Computed lattice parameter b and lattice parameter a of crystals of space group P2/m that contain tellurium

This table covers 19 crystals of space group P2/m that contain tellurium. For each crystal it gives lattice parameter b and lattice parameter a, as calculated with PBEsol in the unnamed plane-wave code.

```json
[
  {"crystal": "CrMoTe2C2", "b (Å)": 3.1308, "a (Å)": 5.4261},
  {"crystal": "TiZnTe4", "b (Å)": 3.8163, "a (Å)": 5.8069},
  {"crystal": "TiNiTe4", "b (Å)": 3.7632, "a (Å)": 5.8279},
  {"crystal": "ZrWTe2Se2", "b (Å)": 3.5123, "a (Å)": 6.1596},
  {"crystal": "TiFeTe4", "b (Å)": 3.6890, "a (Å)": 6.1736},
  {"crystal": "TiCoTe4", "b (Å)": 3.7009, "a (Å)": 6.1985},
  {"crystal": "ZrNbTe2Se2", "b (Å)": 3.6070, "a (Å)": 6.3158},
  {"crystal": "ZrTaTe2Se2", "b (Å)": 3.6084, "a (Å)": 6.3379},
  {"crystal": "Zn4Te2SeS", "b (Å)": 3.7761, "a (Å)": 6.5472},
  {"crystal": "Ge4Te2SeS", "b (Å)": 4.0236, "a (Å)": 6.9310},
  {"crystal": "Cd4Te2SeS", "b (Å)": 4.0413, "a (Å)": 7.0217},
  {"crystal": "Li2YSbTe2Se2", "b (Å)": 4.1602, "a (Å)": 7.0812},
  {"crystal": "Li2YSbTe4", "b (Å)": 4.2779, "a (Å)": 7.3196},
  {"crystal": "Sn4Te2SeS", "b (Å)": 4.2969, "a (Å)": 7.3991},
  {"crystal": "BeSnPb2Te4", "b (Å)": 4.3055, "a (Å)": 7.4477},
  {"crystal": "ZnSnPb2Te4", "b (Å)": 4.3802, "a (Å)": 7.5547},
  {"crystal": "Pb4Te2SeS", "b (Å)": 4.3995, "a (Å)": 7.6127},
  {"crystal": "MgSnPb2Te4", "b (Å)": 4.4394, "a (Å)": 7.6588},
  {"crystal": "HgSnPb2Te4", "b (Å)": 4.4477, "a (Å)": 7.6903}
]
```

At 7.6903 Å, HgSnPb2Te4 has the largest lattice parameter a in the table. At the other end stands CrMoTe2C2, with 5.4261 Å. Where the lattice parameter b is larger, the lattice parameter a is usually larger too. One exception is TiZnTe4. Its lattice parameter b of 3.8163 Å exceeds the 3.6070 Å of ZrNbTe2Se2. Its lattice parameter a, 5.8069 Å, is nevertheless smaller than the 6.3158 Å of ZrNbTe2Se2. Averaged over the 5 crystals that contain lead, the lattice parameter a is 7.5928 Å. Averaged over the others, it is 6.4676 Å.